### Progress table: density and mean nearest-neighbour distance of crystals that contain gold

The table below lists the density and mean nearest-neighbour distance I have calculated so far for 11 crystals that contain gold, using vdW-DF-cx in SIESTA. The mean atomic mass column is taken from the formulas and not from any of the runs.

```
crystal                density (g/cm³)  mean atomic mass (u)  mean nearest-neighbour distance (Å)
LiLa4AuO8 (Cmmm)                  7.60                 63.40                                2.114
LiAuPd2 (Heusler)                11.48                104.19                                2.695
AgAuPd2 (Heusler)                13.49                129.42                                2.746
GaAuBi2 (P4/mmm)                 11.73                171.16                                3.162
La2Al6CuAu (P4mm)                 5.77                 70.02                                2.640
Nb3Au (Pm-3n)                    11.30                118.92                                2.672
Ta3Au (Pm-3n)                    17.52                184.95                                2.675
V3Au (Pm-3n)                     10.32                 87.45                                2.485
La4Al12CuAgAu2 (I4mm)             5.84                 72.24                                2.652
CuAuICl (Pmm2)                    6.53                105.72                                2.495
Au2P3 (C2/m)                      8.55                 97.37                                2.272
```

Of the crystals in the table, GaAuBi2 has the largest mean nearest-neighbour distance (3.162 Å) and LiLa4AuO8 the smallest mean nearest-neighbour distance (2.114 Å). As far as I can see, the mean atomic mass tends to follow the mean nearest-neighbour distance: where the mean nearest-neighbour distance is larger, the mean atomic mass is usually higher too. I note an exception in La2Al6CuAu compared with Au2P3: its mean nearest-neighbour distance is larger (2.640 Å versus 2.272 Å), while its mean atomic mass is lower (70.02 u versus 97.37 u). For the series V3Au 2.485 Å, Nb3Au 2.672 Å, Ta3Au 2.675 Å, in which a single element moves down its group, each step gives a larger value of mean nearest-neighbour distance.